Computed effective hole mass and mean nearest-neighbour distance, crystals that contain scandium

VASP 6.6.1 was used with revTPSS to calculate the effective hole mass and mean nearest-neighbour distance of the 13 crystals that contain scandium tabulated below.

| crystal | hole mass (mₑ) | mean nearest-neighbour distance (Å) |
|---|---|---|
| ScAlN2 (P3m1) | 2.70 | 1.9462 |
| Sc3GaN4 (P-43m) | 2.47 | 2.0469 |
| Sr2ScNbO6 (I4/m) | 2.18 | 2.1430 |
| ScAlN2 (P-4m2) | 1.90 | 1.9765 |
| KScZr2O6 (Amm2) | 1.80 | 2.1075 |
| KScHf2O6 (Amm2) | 1.75 | 2.0993 |
| ScAgO2 (P6_3/mmc) | 1.66 | 2.0901 |
| LaScAl2O6 (P-3m1) | 1.64 | 1.9380 |
| Sc3BePS4 (P-43m) | 1.14 | 2.2955 |
| LaScAl2O6 (I-42m) | 1.01 | 1.9815 |
| LaScB2S6 (R-3) | 0.70 | 2.0064 |
| YScB2S6 (R-3) | 0.62 | 1.9910 |
| Sc3AlInN5 (R3m) | 0.58 | 2.2142 |

Within this table, mean nearest-neighbour distance and effective hole mass show no clear relationship. ScAlN2 (P3m1) and LaScAl2O6 (P-3m1) have nearly the same mean nearest-neighbour distance (1.9462 Å and 1.9380 Å) but clearly different values of effective hole mass (2.70 mₑ and 1.64 mₑ).